## Crystals of space group I4/mmm: shear modulus and elastic constant C12

Using MACE at the MACE-MPA-0 level, we have calculated the shear modulus and elastic constant C12 of 11 crystals of space group I4/mmm, and the table below sets them side by side. Only the mean atomic mass stands apart from the calculated values, because it is determined by the formula.

| crystal | shear modulus (GPa) | mean atomic mass (u) | C12 (GPa) |
|---|---|---|---|
| Ba2TiTe4 | 16 | 118.99 | 18.59 |
| Ba2HfTe4 | 18 | 137.65 | 14.44 |
| Ti4CdP4S | 20 | 45.98 | 40.42 |
| HfZn3 | 49 | 93.66 | 86.79 |
| Zn2Ni5Cu | 65 | 60.97 | 65.35 |
| VAl3 | 80 | 32.97 | 124.66 |
| Ti3Mo2N5 | 96 | 40.55 | 321.46 |
| Zr3Hf2N5 | 126 | 70.07 | 217.49 |
| V2WC3 | 152 | 53.63 | 289.33 |
| Zr2HfCN2 | 167 | 66.83 | 190.28 |
| NiIrRu2 | 169 | 113.26 | 220.73 |

- In most cases, a crystal with a higher shear modulus also has a higher elastic constant C12, though this should be read as a tendency rather than a strict rule.
- The tendency does not hold for Zr2HfCN2 and Ti3Mo2N5. With a higher shear modulus (167 GPa against 96 GPa), Zr2HfCN2 still has a lower elastic constant C12 (190.28 GPa against 321.46 GPa).
- For the 3 crystals that contain nitrogen, the mean elastic constant C12 is 243.08 GPa, and for all the others it is 107.54 GPa.